We calculated the density and density of states near the Fermi level of 6 crystals that contain germanium with PBEsol in Quantum ESPRESSO 7.5. The table collects the results.

| crystal | structure | density (g/cm³) | DOS within 0.2 eV of the Fermi level (states/eV per atom) |
|---|---|---|---|
| PtGe | NiAs type | 13.2 | 0.44 |
| NiRuGe2 | P2_1/m | 9.1 | 0.41 |
| Ni3WSi3Ge | Pm | 8.3 | 0.41 |
| Ti2MoSi4Ge2 | C222 | 5.9 | 0.30 |
| LiLaGeP2 | Pmmm | 4.9 | 0.29 |
| SnGeSiC | Pmm2 | 5.4 | 0.29 |

Crystals with a higher density of states near the Fermi level tend to have a higher density.